# Calculated density of states near the Fermi level, change in volume per atom and distance to the site's neighbours of point defects in crystals that contain tantalum

We calculated the density of states near the Fermi level, change in volume per atom and distance to the site's neighbours of 9 point defects in crystals that contain tantalum with rSCAN, using VASP. The results are given in the table.

| crystal | crystal structure | defect | DOS within 0.4 eV of the Fermi level (states/eV per atom) | change in volume (%) | mean distance to neighbours (Å) |
|---|---|---|---|---|---|
| TaMoC2 | P-6m2 | 25% Nb | 0.5 | 0.0 | 2.272 |
| TaNbC2 | R-3m | V-doped, cell of 28 atoms | 0.3 | −1.1 | 2.209 |
| Ta5Si3 | I4/mcm | 16.7% Sb | 0.4 | 4.0 | 2.726 |
| TiTaNbN3 | P-6m2 | 25% Bi | 0.4 | 7.6 | 2.804 |
| TiTaSi4 | P2_1/m | 6.25% Bi | 0.4 | 4.9 | 2.776 |
| Ta2W3CN4 | P-6m2 | S-doped, cell of 40 atoms | 0.4 | 1.6 | 2.324 |
| TaInS2 | P-6m2 | Br-doped, cell of 36 atoms | 0.3 | 1.6 | 2.635 |
| Ta3SiC2 | P6_3/mmc | 25% B | 0.4 | 1.4 | 2.255 |
| TaTeF2 | P4/mmm | Sb-doped, cell of 32 atoms | 0.5 | −0.2 | 2.673 |

The change in volume per atom is largest for TiTaNbN3 with 25% Bi and smallest for V-doped TaNbC2. Where the distance to the site's neighbours is larger, the change in volume per atom is usually larger too. An exception is Sb-doped TaTeF2. Its distance to the site's neighbours is larger than that of S-doped Ta2W3CN4 (2.673 Å against 2.324 Å), but its change in volume per atom is smaller: −0.2 % against 1.6 %.